Here I collect 7 films that contain iodine together with their mean nearest-neighbour distance and band gap. All values come from my own PBEsol calculations in GPAW 26.7.0.

| crystal | crystal structure | film | mean nearest-neighbour distance (Å) | band gap (eV) |
|---|---|---|---|---|
| Cd2PI(11-20) | P3m1 | 10.9 Å | 2.56 | 0.99 |
| CsRbSiI5Br(010) | Imm2 | 15.9 Å | 2.87 | 0.30 |
| NaI(110) | – | 11 Å, Na at the surface | 3.13 | 3.19 |
| CsI3(010) | Pnma | 10.2 Å | 3.13 | 1.79 |
| CsPbI3(010) | Pnma | 7.1 Å | 3.20 | 2.47 |
| Cs3I2Br(100) | Cmmm | 12.6 Å | 3.75 | 3.38 |
| CsI(001) | rock salt | 11.5 Å | 3.79 | 3.95 |

Of the crystals in the table, CsI(001) has the largest mean nearest-neighbour distance (3.79 Å) and Cd2PI(11-20) the smallest (2.56 Å). On the whole, crystals with a larger mean nearest-neighbour distance also have a larger band gap, though the rule is not strict. I would point to CsRbSiI5Br(010) and Cd2PI(11-20) as a case that goes against this. Although CsRbSiI5Br(010) has the larger mean nearest-neighbour distance (2.87 Å, compared with 2.56 Å), its band gap (0.30 eV) is smaller than that of Cd2PI(11-20) (0.99 eV).